# Table of minimum direct gaps for crystals that contain zinc

Below, the minimum direct gaps are listed for 11 crystals that contain zinc. These values were obtained from calculations with PBE in FLEUR. Before these calculations, the structures were relaxed with LDA. The column with the mean atomic mass is given by the formula alone and is not a calculated result.

| crystal | mean atomic mass (u) | minimum direct gap (eV) |
|---|---|---|
| ZnCdSe2 (R3m) | 84 | 0.82 |
| ZnCdTe2 (P-4m2) | 108 | 1.10 |
| ZnCdSe2 (P-4m2) | 84 | 0.97 |
| Zn5CdS6 (P3m1) | 53 | 1.86 |
| ZnSe (wurtzite) | 72 | 1.53 |
| Zn4WO7 (F-43m) | 46 | 2.87 |
| MgHf2ZnO6 (R3) | 54 | 4.78 |
| ZnCd3S4 (P-43m) | 66 | 1.42 |
| Zn2SeS (P3m1) | 60 | 1.66 |
| Zn5CdTe6 (P3m1) | 100 | 1.20 |
| Mg2ZnO3 (P-3m1) | 27 | 3.49 |

A tendency can be seen for the minimum direct gap to be smaller where the mean atomic mass is higher. Against this tendency, ZnCdTe2 has a higher mean atomic mass than ZnCdSe2 (R3m) (108 u against 84 u) and still a larger minimum direct gap (1.10 eV against 0.82 eV). The 3 crystals that contain oxygen have a mean minimum direct gap of 3.71 eV, and the others one of 1.32 eV.